# Calculated electron affinity, mean nearest-neighbour distance and band gap of films that contain arsenic

We report the electron affinity, mean nearest-neighbour distance and band gap of 16 films that contain arsenic, calculated at the PBEsol level with the unnamed plane-wave code.

```
crystal             crystal structure                    film  electron affinity (eV)  mean nearest-neighbour distance (Å)  band gap (eV)
AlGaIn2As4(010)                    Cm                  10.4 Å                    4.25                               2.4895          0.767
Ga4Sb2AsP(11-20)                    –   8 Å, P at the surface                    4.04                               2.4493          0.784
InAs(10-10)                  wurtzite                   7.5 Å                    4.12                               2.5951          0.813
GaAlAs2(11-20)                   P3m1                   8.0 Å                    3.97                               2.4233          1.402
Al2GaAs2P(11-20)                 P3m1                   4.0 Å                    3.79                               2.3489          1.829
Ga2SbAs(11-20)                      –  8 Å, As at the surface                    3.99                               2.4911          0.741
BaMg2As2(11-20)                 P-3m1                  11.2 Å                    3.03                               2.7628          1.012
BeSnAs2(110)                    I-42d                   4.0 Å                    4.44                               2.2918          0.685
AlGaAsN(11-20)                   P3m1                   7.0 Å                    3.99                               2.0110          0.921
AlInAs2(11-20)                    R3m                  12.5 Å                    4.14                               2.4893          0.983
AlGa4As3P2(100)                 I-4m2                   5.9 Å                    5.03                               2.3885          0.169
Ga3In2As5(11-20)                  R3m                   6.2 Å                    4.71                               2.4799          0.282
CdGeAs2(110)                        –  8 Å, As at the surface                    4.42                               2.4591          0.559
SrCuAs(11-20)                P6_3/mmc                   8.4 Å                    2.92                               2.5654          0.541
Ga2In3As3P2(11-20)                R3m                   6.2 Å                    4.71                               2.4673          0.381
Al4SbAsP2(11-20)                  R3m                   4.0 Å                    3.80                               2.3561          1.895
```

We find the smallest electron affinity for SrCuAs(11-20), 2.92 eV, and the largest for AlGa4As3P2(100), 5.03 eV. Crystals with a larger band gap tend to have a smaller electron affinity. For AlInAs2(11-20) and SrCuAs(11-20), the trend is reversed: 0.983 eV against 0.541 eV in band gap, but 4.14 eV against 2.92 eV in electron affinity, so the electron affinity of AlInAs2(11-20) is larger.